**Data for crystals of space group R-3: maximum atomic spin moments**

The 11 crystals of space group R-3 below are listed with their maximum atomic spin moments, computed by r2SCAN in VASP. All calculations use structures previously relaxed with PBEsol. Unlike the other columns, the mean atomic mass requires no calculation beyond the formula.

```
crystal	mean atomic mass (u)	max. spin moment of an atom (μB)
Mn3RuTe8	107.22	3.3
Mn3RuSe8	74.80	1.3
BaNi2Bi2O8	61.59	1.0
La2InFeO6	54.45	4.1
NiPtF6	45.97	1.7
La2AlFeO6	45.66	2.3
Mn3RuS8	43.53	1.2
MgMn4S6	39.67	3.8
CuSnF6	37.03	0.8
MnGeO3	35.11	4.5
TiCoO3	30.96	2.6
```

No crystal in the table exceeds MnGeO3 in maximum atomic spin moment (4.5 μB), and none falls below CuSnF6 (0.8 μB). Sorting by maximum atomic spin moment does not bring the values of mean atomic mass into any recognizable order. Values of maximum atomic spin moment along a group: Mn3RuS8 1.2 μB, Mn3RuSe8 1.3 μB, Mn3RuTe8 3.3 μB. Each step down the group increases the maximum atomic spin moment.